Below are the calculated Young's modulus and formation energy of 7 crystals that contain silicon. All values were obtained with r2SCAN in GPAW.

| crystal | structure | Young's modulus (GPa) | formation energy (eV/atom) |
|---|---|---|---|
| Ca2Si | antifluorite | 66.8 | −0.5418 |
| Mg2SiGeAs4 | I-4 | 79.4 | −0.3963 |
| Ga4SiGeSe2 | I-4 | 92.1 | −0.3302 |
| ZnSiSbAs | I2_12_12_1 | 101.3 | −0.1244 |
| SiGe | Pmm2 | 150.1 | 0.0142 |
| SiGe | P-3m1 | 150.7 | 0.0254 |
| SiSn | zinc blende | 103.8 | 0.1410 |

At 150.7 GPa, the Young's modulus of SiGe (P-3m1) is the highest in the set. That of Ca2Si, 66.8 GPa, is the lowest. The Young's modulus and the formation energy generally rise together across the table. The tendency does not hold for SiGe (Pmm2) and SiSn. Although SiGe (Pmm2) has the higher Young's modulus, 150.1 GPa compared with 103.8 GPa, its formation energy of 0.0142 eV/atom is lower than the 0.1410 eV/atom of SiSn. Crystals that contain germanium, 4 in number, average a Young's modulus of 118.1 GPa. The rest average 90.6 GPa.